## The Debye temperature, shear modulus and bulk modulus of crystals of four elements

Using MACE 0.3.16 and MACE-MPA-0+D3(BJ), we calculated the Debye temperature, shear modulus and bulk modulus for 11 crystals of four elements, and the table shows the results.

```
crystal             elastic Debye temperature (K)  shear modulus (GPa)  bulk modulus (GPa)
YSc4In2N7 (Cm)                              654.8               121.67              182.50
Li2TaNbO6 (R3)                              535.5                76.27              119.10
Sr2ZrHfO6 (P4/m)                            527.9                95.34              153.96
GaInP6O18 (P1)                              493.5                40.52               54.52
KScSn2O6 (Amm2)                             493.1                64.21              125.93
MgZnSnO4 (Pmc2_1)                           424.5                46.43               94.00
ScAlBi2O6 (P-6m2)                           352.9                45.14              138.60
Al3GaSbAs3 (R3m)                            311.6                31.24               75.27
Zn4CdHgS6 (Pm)                              260.1                23.07               70.12
GaTlCu2S4 (I-4)                             253.1                23.08               72.43
Mg2CdSeS2 (Cmc2_1)                          242.5                15.12               52.83
```

A higher shear modulus mostly comes with a higher Debye temperature. MgZnSnO4 and GaInP6O18 go against this trend. MgZnSnO4 has the higher shear modulus (46.43 GPa against 40.52 GPa), yet its Debye temperature is lower, at 424.5 K against 493.5 K. Among the 3 crystals that contain sulfur, the mean Debye temperature is 251.9 K. The remaining crystals average 474.2 K.